Using SevenNet-l3i5 in SevenNet, formation energy, Young's modulus and bulk modulus were calculated for 17 crystals that contain copper, and the table gives the results.

```
crystal      structure  formation energy (eV/atom)  Young's modulus (GPa)  bulk modulus (GPa)
Co3Cu2            C2/m                        0.10                  211.2               244.3
AlCuRh2         P4/mmm                       −0.56                  199.0               180.3
Co4NiCu2Pt        P2/m                        0.03                  192.5               205.1
Fe5CuPd2N2      I4/mmm                       −0.14                  173.8               128.0
AlGaCu2O4         Imm2                       −1.70                  165.4               158.9
Zn3CuO4          Pm-3m                       −1.07                  147.6               169.5
Co8CuAg2Ir          Pm                        0.16                  137.4               176.3
Al5Ni2Cu2Pt       P3m1                       −0.51                  101.5               134.7
LaInCu2O4         C2/m                       −1.70                   72.5               103.2
Cu3Au7              C2                        0.01                   65.2               134.0
Co2NiCuSn4        C2/m                       −0.07                   56.2               116.1
ZnCd2CuO4         P3m1                       −0.91                   55.3               109.2
AlInCu2S4        P-3m1                       −0.52                   44.2                66.0
CuPd5Sn6         P-3m1                       −0.42                   40.0                90.3
In8NiCuAg2        P422                       −0.05                   29.8                57.4
Cu2IBr          Pmc2_1                       −0.27                   29.6                38.6
Cu2BrN           P-4m2                        0.33                   22.6                86.7
```

Crystals with a higher bulk modulus mostly have a higher Young's modulus as well, though not without exceptions. Against the trend, the Young's modulus of Co8CuAg2Ir (137.4 GPa) is lower than that of Fe5CuPd2N2 (173.8 GPa), even though the bulk modulus of Co8CuAg2Ir is higher, 176.3 GPa against 128.0 GPa. With 244.3 GPa, Co3Cu2 has the highest bulk modulus in the table, while Cu2IBr has the lowest, 38.6 GPa. On average, the bulk modulus is 185.4 GPa for the 4 crystals that contain cobalt and 112.1 GPa for the others.